**Point defects in crystals that contain titanium: density of states near the Fermi level and change in volume per atom**

The table below gives the density of states near the Fermi level and change in volume per atom of 13 point defects in crystals that contain titanium, as calculated with r2SCAN in VASP 6.6.1.

| crystal | crystal structure | defect | DOS within 0.4 eV of the Fermi level (states/eV per atom) | change in volume (%) |
|---|---|---|---|---|
| Ti3NbC2 | Imm2 | 16.7% Ta | 0.6 | 0.07 |
| Ti2ReB2 | P4/mbm | 12.5% F | 0.3 | 1.99 |
| ZrTi4N5 | R-3m | O-doped, cell of 40 atoms | 0.4 | 0.22 |
| TiH | rock salt | Fe-doped, cell of 32 atoms | 0.7 | -1.76 |
| Ti2C | Fd-3m | 25% S | 0.8 | 5.97 |
| TiN | rock salt | Y-doped, cell of 32 atoms | 0.4 | 3.19 |
| Ti4AlSi3 | I4/mmm | 8.33% As | 0.6 | 0.80 |
| Hf2Ti3NbN6 | C2/m | 16.7% C | 0.4 | 1.08 |
| TiWC | P3m1 | Mg-doped, cell of 27 atoms | 0.4 | 0.42 |
| TiNb2Mo5 | Cm | 20% Ta, −2.4% biaxial strain in the (001) plane | 0.8 | 1.62 |
| ZrTi2PdSi4 | Pm | 12.5% Ge | 0.5 | 1.49 |
| Ti4C3N | Pm-3m | P-doped, cell of 32 atoms | 0.2 | 3.63 |
| Ti5Si3 | P6_3/mcm | 16.7% Ge | 0.6 | 0.73 |

For the crystals listed, knowledge of the change in volume per atom gives little indication of the density of states near the Fermi level. The change in volume per atom ranges from -1.76 % for Fe-doped TiH to 5.97 % for Ti2C with 25% S.